Table of formation energy, density and band gap for crystals of space group R32

For 12 crystals of space group R32, the formation energy, density and band gap were calculated with r2SCAN, using VASP 6.6.1, and are collected in the table below.

| crystal | formation energy (eV/atom) | density (g/cm³) | band gap (eV) |
|---|---|---|---|
| SrAl2B2O7 | -3.11 | 2.7 | 5.25 |
| SrHfAl2O6 | -3.34 | 6.8 | 4.32 |
| LuYS3 | -2.37 | 4.9 | 2.86 |
| KNb2CuO6 | -2.41 | 5.4 | 0.40 |
| Al2SnPbO6 | -2.23 | 7.4 | 0.26 |
| TaW2N3 | -0.56 | 15.7 | 0.00 |
| W3PN2 | 0.00 | 14.2 | 0.00 |
| Ta2MoN3 | -1.05 | 13.1 | 0.00 |
| GaAg3O3 | -0.53 | 7.0 | 0.00 |
| TiNb5N6 | -1.44 | 7.9 | 0.00 |
| ZrNb5N6 | -1.44 | 8.0 | 0.00 |
| HfNb5N6 | -1.45 | 9.3 | 0.00 |

The density ranges from 2.7 g/cm³ for SrAl2B2O7 to 15.7 g/cm³ for TaW2N3. The density mostly runs against the band gap: crystals with a larger band gap generally show a lower density.

Not every pair follows the tendency. SrHfAl2O6 has the larger band gap (4.32 eV, compared with 2.86 eV for LuYS3), yet its density is higher (6.8 g/cm³, compared with 4.9 g/cm³). Consider TiNb5N6 7.9 g/cm³, ZrNb5N6 8.0 g/cm³, HfNb5N6 9.3 g/cm³. Replacing one element with the next one down its group raises the density at every step. If we take only the 6 crystals that contain nitrogen, the mean density is 11.4 g/cm³. The crystals outside this group give a mean of 5.7 g/cm³.